The table below lists the ionisation energy, electron affinity and band gap of 6 films that contain yttrium, all calculated with LAK in VASP. Before these calculations, the structures were relaxed with a different method, r2SCAN.

| crystal | crystal structure | film | ionisation energy (eV) | electron affinity (eV) | band gap (eV) |
|---|---|---|---|---|---|
| LaYO3(11-20) | P-3m1 | 7.5 Å | 4.385 | 1.240 | 3.145 |
| YClO(100) | P4/nmm | 9.7 Å | 6.252 | 1.466 | 4.787 |
| RbYS2(11-20) | R-3m | 4.1 Å | 5.514 | 2.085 | 3.429 |
| YN(001) | rock salt | 9.7 Å | 3.409 | 2.546 | 0.863 |
| Ba2YNbO6(110) | Fm-3m | 12.0 Å | 5.457 | 2.776 | 2.681 |
| YAsO4(001) | I4_1/a | 11.1 Å | 7.758 | 3.062 | 4.697 |

In this set, no crystal has a band gap above that of YClO(100) (4.787 eV), and none has one below that of YN(001) (0.863 eV). As a rule, the ionisation energy and the band gap rise together here, although the rule need not hold for every pair. A case that runs against it is Ba2YNbO6(110), whose ionisation energy of 5.457 eV exceeds the 4.385 eV of LaYO3(11-20), while its band gap of 2.681 eV is smaller than the value for LaYO3(11-20), 3.145 eV.